Table of mean nearest-neighbour distance and density for crystals of the CsCl type

For 6 crystals of the CsCl type, the mean nearest-neighbour distance and density were calculated with PBE+D3(BJ), using Quantum ESPRESSO, and are listed below. The mean atomic mass is taken from the formula, not calculated.

```
crystal  mean nearest-neighbour distance (Å)  mean atomic mass (u)  density (g/cm³)
LiHg                                    2.81                103.77            10.10
BiI                                     3.45                167.94             8.85
CsBr                                    3.72                106.41             4.44
LiAg                                    2.67                 57.41             6.52
AlGa                                    2.81                 48.35             4.72
LiIn                                    2.87                 60.88             5.53
```

Of all entries, CsBr has the largest mean nearest-neighbour distance (3.72 Å) and LiAg the smallest mean nearest-neighbour distance (2.67 Å). The mean nearest-neighbour distance and the mean atomic mass tend to rise together: where the mean nearest-neighbour distance is larger, the mean atomic mass is mostly higher as well. The tendency does not hold for CsBr compared with BiI. Although the mean nearest-neighbour distance of CsBr is larger, at 3.72 Å against 3.45 Å, its mean atomic mass of 106.41 u is lower than the 167.94 u of BiI.